# Crystals of the WC type: calculated density, lattice parameter c and minimum optical phonon frequency

The following values of density, lattice parameter c and minimum optical phonon frequency were obtained from MACE-MPA-0 calculations in MACE for 7 crystals of the WC type.

| crystal | density (g/cm³) | c (Å) | min. optical phonon at Γ (cm⁻¹) |
|---|---|---|---|
| CoRh | 10.42 | 4.19 | 157 |
| YTe | 6.13 | 4.02 | 135 |
| VN | 6.16 | 2.64 | 324 |
| MoP | 7.43 | 3.14 | 198 |
| ZrHf | 9.75 | 5.11 | 66 |
| TaP | 11.39 | 3.32 | 203 |
| HfS | 10.19 | 3.44 | 241 |

The minimum optical phonon frequency broadly runs against the lattice parameter c: where the lattice parameter c is larger, the minimum optical phonon frequency is mostly lower. One exception concerns HfS and MoP. The lattice parameter c is larger for HfS (3.44 Å) than for MoP (3.14 Å), while the minimum optical phonon frequency of HfS, at 241 cm⁻¹, is higher than that of MoP, at 198 cm⁻¹. The highest minimum optical phonon frequency in the table belongs to VN, at 324 cm⁻¹, and the lowest to ZrHf, at 66 cm⁻¹.